Here we look at 14 crystals that contain palladium. For each of them the table gives the volume per atom and density, calculated with MACE-MPA-0 in MACE. Calculations of this kind do not tell us whether all of these crystals can actually be made, and some of them exist only on paper.

| crystal | volume per atom (Å³) | density (g/cm³) |
|---|---|---|
| LaScPd2Sb4 (P4mm) | 24.0 | 7.65 |
| Na4PdPtAs4 (C2/m) | 22.8 | 5.05 |
| In2Pd (I4/mmm) | 20.5 | 9.05 |
| YAlPd (P-62m) | 20.5 | 6.01 |
| CuPdSn2 (P-3m1) | 20.1 | 8.42 |
| PdAs2 (Pa-3) | 18.8 | 7.56 |
| BaSrPdO3 (Imm2) | 16.9 | 6.20 |
| Ni3Pd3Sb2 (I-4m2) | 14.9 | 10.32 |
| FePd3 (Cu3Au type) | 14.8 | 10.52 |
| MnFeCo3Pd3 (P4mm) | 13.4 | 9.43 |
| Co3Pd2 (R-3m) | 13.0 | 9.95 |
| FeCo2Ni2Pd3 (Pm) | 13.0 | 9.75 |
| Co2Pd (C2/m) | 12.6 | 9.81 |
| Co8PdRu (P2/m) | 11.8 | 9.55 |

If we compare the density with the volume per atom, we see a general tendency for a higher density to come with a smaller volume per atom. An exception is FePd3. Its density (10.52 g/cm³) is higher than that of Co8PdRu (9.55 g/cm³), while its volume per atom (14.8 Å³) is larger than that of Co8PdRu (11.8 Å³).

FePd3 is denser than Co8PdRu even though its atoms take up more room. The explanation lies in the mean atomic mass, which is 93.8 u for FePd3 and 67.9 u for Co8PdRu. Density is this mass divided by the volume per atom, so the heavier atoms more than make up for the larger volume. Of all the crystals listed, FePd3 has the highest density, at 10.52 g/cm³. The lowest density belongs to Na4PdPtAs4, at 5.05 g/cm³. Although LaScPd2Sb4 and PdAs2 differ little in density (7.65 g/cm³ against 7.56 g/cm³), their volumes per atom are clearly apart: 24.0 Å³ against 18.8 Å³.